## Computed volume per atom and density for crystals of four elements

Table 1 lists the volume per atom and density of 9 crystals of four elements, calculated at the PBE+D3(BJ) level with VASP 6.6.1. The column of mean atomic masses follows from the composition alone and required no calculation.

```
crystal            volume per atom (Å³)  mean atomic mass (u)  density (g/cm³)
In2Sb2Te5Se (P1)                  30.15                 119.0              6.6
Zr2TeSe2S (Pm)                    25.19                  83.3              5.5
MgZnBr3Cl (P-1)                   24.90                  60.8              4.1
TiW3Te2Se6 (Pmm2)                 21.27                 110.7              8.6
GaCuSeS (P-3m1)                   20.48                  61.1              5.0
ZnCdNCl (P3m1)                    19.94                  56.8              4.7
ReMoSeS3 (P3m1)                   17.86                  76.2              7.1
ZnCdSnO3 (P4mm)                   14.24                  57.4              6.7
Al3Ga3P2N4 (Amm2)                 13.98                  34.0              4.0
```

The volume per atom ranges from 13.98 Å³ for Al3Ga3P2N4 to 30.15 Å³ for In2Sb2Te5Se. Across the table, volume per atom and mean atomic mass broadly rise together. For MgZnBr3Cl and ReMoSeS3, the trend does not hold: the volume per atom is 24.90 Å³ for MgZnBr3Cl and 17.86 Å³ for ReMoSeS3, whereas the mean atomic mass is 60.8 u and 76.2 u, respectively, so the mean atomic mass of MgZnBr3Cl is lower. The 3 crystals that contain tellurium have a mean volume per atom of 25.54 Å³, compared with 18.57 Å³ for the rest.